The table lists the density and density of states near the Fermi level of 17 crystals that contain calcium. The values were calculated with r2SCAN in VASP. The column for mean atomic mass is taken from the formula of each crystal. It is not a calculated result.

```
crystal      structure  density (g/cm³)  mean atomic mass (u)  DOS within 0.2 eV of the Fermi level (states/eV per atom)
Ca2HgH6         I4/mmm             4.65                  31.9                                                       0.06
CaGa2         P6_3/mmc             4.73                  59.8                                                       0.09
CaSi2        CdI2 type             2.48                  32.1                                                       0.15
Ca3Al2Si2         Immm             2.23                  32.9                                                       0.25
SrCaNb2O6        I-42m             5.33                  41.0                                                       0.28
SrCaRu2O6         Imm2             5.96                  42.6                                                       0.28
CaZrPd4P4         C2/m             7.04                  68.1                                                       0.31
Ca2LiRuO6         I4/m             4.28                  28.4                                                       0.32
CaCu2Sn2        I4/mmm             6.28                  80.9                                                       0.32
CaAlGe           P-6m2             3.38                  46.6                                                       0.33
CaGa2           P6/mmm             4.35                  59.8                                                       0.43
CaFe2As2        I4/mmm             6.17                  60.3                                                       0.43
CaHg3       Cu3Au type            10.55                 160.5                                                       0.46
CaTl2Sn         P4/mmm             8.49                 141.9                                                       0.50
SrCaHg2        Heusler             7.56                 132.2                                                       0.58
CaZn2           P6/mmm             4.39                  56.9                                                       0.62
CaIr2      cubic Laves            13.15                 141.5                                                       0.90
```

Most crystals with a higher mean atomic mass also show a higher density. CaAlGe and Ca2HgH6 are an exception. CaAlGe has the higher mean atomic mass (46.6 u against 31.9 u). Yet its density is lower, at 3.38 g/cm³ against 4.65 g/cm³.

In CaAlGe, the atoms are heavier than in Ca2HgH6. Even so, CaAlGe is less dense. Each of its atoms takes up 22.893 Å³, while each atom of Ca2HgH6 takes up 11.379 Å³. As density is mass per volume, the larger volume accounts for the difference. With a mean atomic mass of 141.9 u, CaTl2Sn is close to CaIr2 at 141.5 u. Yet the density of CaTl2Sn is 8.49 g/cm³, against 13.15 g/cm³ for CaIr2.